### Calculated lattice parameter a, entropy at 298 K and Young's modulus, crystals of space group Pm-3m that contain phosphorus

Below are 10 crystals of space group Pm-3m that contain phosphorus with their lattice parameter a, entropy at 298 K and Young's modulus. All values are calculated: PBEsol, run in VASP.

| crystal | a (Å) | entropy at 298 K (J/(K·mol of atoms)) | Young's modulus (GPa) |
|---|---|---|---|
| Zr4PN3 | 4.7561 | 23.68 | 327 |
| Sc4SbP3 | 5.4107 | 26.88 | 142 |
| Y4P3S | 5.5666 | 27.68 | 159 |
| Sc4As3P | 5.3777 | 27.72 | 147 |
| Y4AsP3 | 5.6404 | 28.95 | 148 |
| La4PS3 | 5.8464 | 32.82 | 120 |
| La4AsP3 | 6.0104 | 34.58 | 113 |
| La4SbP3 | 6.1085 | 36.31 | 103 |
| Y4Sb3P | 6.0053 | 37.22 | 104 |
| La4PTe3 | 6.2956 | 42.45 | 82 |

The lattice parameter a is largest for La4PTe3, with 6.2956 Å, and smallest for Zr4PN3, with 4.7561 Å. Where the lattice parameter a is larger, the entropy at 298 K is mostly higher as well. Compare Sc4SbP3 and Sc4As3P. The lattice parameter a of Sc4SbP3 is larger (5.4107 Å against 5.3777 Å), but its entropy at 298 K, 26.88 J/(K·mol of atoms), is lower than that of Sc4As3P, 27.72 J/(K·mol of atoms). Crystals that contain lanthanum (4 of them) show a mean lattice parameter a of 6.0652 Å. The others show 5.4595 Å.